Crystals that contain nitrogen and their density and volume per atom

For this table we took 8 crystals that contain nitrogen and ran MACE-MPA-0 calculations in MACE 0.3.16 to get their density and volume per atom. The mean atomic mass in the table was not a calculated result. It followed directly from the formula.

```
crystal	mean atomic mass (u)	density (g/cm³)	volume per atom (Å³)
Ta2W2CN3 (P3m1)	97.95	15.65	10.4
TaNbW2C2N2 (Pmm2)	86.70	13.66	10.5
NbCrN (P4/nmm)	52.97	7.76	11.3
ZrNb3N4 (Pm-3m)	53.25	7.78	11.4
Hf3NbN4 (P4/mmm)	85.55	12.33	11.5
LuZrNO2 (Pmma)	62.44	7.33	14.1
Al2PN (R3m)	24.74	2.71	15.2
RbMgScN2 (P-4m2)	36.55	2.95	20.6
```

- Crystals whose volume per atom was larger usually had a density that was lower, with some exceptions.
- Take Hf3NbN4 and NbCrN. Hf3NbN4 had a larger volume per atom (11.5 Å³ vs. 11.3 Å³) but a higher density (12.33 g/cm³ vs. 7.76 g/cm³), which went against the trend.
- We found that Hf3NbN4 was denser than NbCrN even though it had the larger volume per atom. The reason was that its atoms were heavier on average, 85.55 u against 52.97 u.
- Averaged over the 4 crystals that contain niobium, the volume per atom came to 11.2 Å³, and over the rest to 15.1 Å³.